## Formation energy and volume per atom in crystals that contain zirconium

This entry lists 9 crystals that contain zirconium together with their formation energy and volume per atom, which I obtained from PET-OMAD-S calculations in UPET 0.3.1.

```
crystal          formation energy (eV/atom)  volume per atom (Å³)
Zr2Rh (I4/mcm)                      -0.5698                 19.15
ZrTiC (R3m)                         -0.6582                 14.85
ZrTaCN (P4/mmm)                     -1.2703                 11.36
ZrTi2 (I4/mmm)                       0.0636                 18.49
ZrC (R-3m)                           0.1940                 16.59
Zr2Ag (Cmmm)                        -0.0102                 19.95
ZrTa4C5 (R-3m)                      -0.7716                 11.24
ZrHfSi2 (Cmmm)                      -0.5810                 17.33
Zr3C2 (R-3c)                        -0.7128                 15.07
```

Crystals with a larger volume per atom mostly have a higher formation energy as well, though not without exceptions. Compare Zr2Rh with ZrC: the first has the larger volume per atom (19.15 Å³ against 16.59 Å³) and still the lower formation energy (-0.5698 eV/atom against 0.1940 eV/atom). I get a mean volume per atom of 13.82 Å³ for the 5 crystals that contain carbon and 18.73 Å³ for the remaining ones. Of all entries, Zr2Ag comes out with the largest volume per atom (19.95 Å³), while ZrTa4C5 has the smallest (11.24 Å³).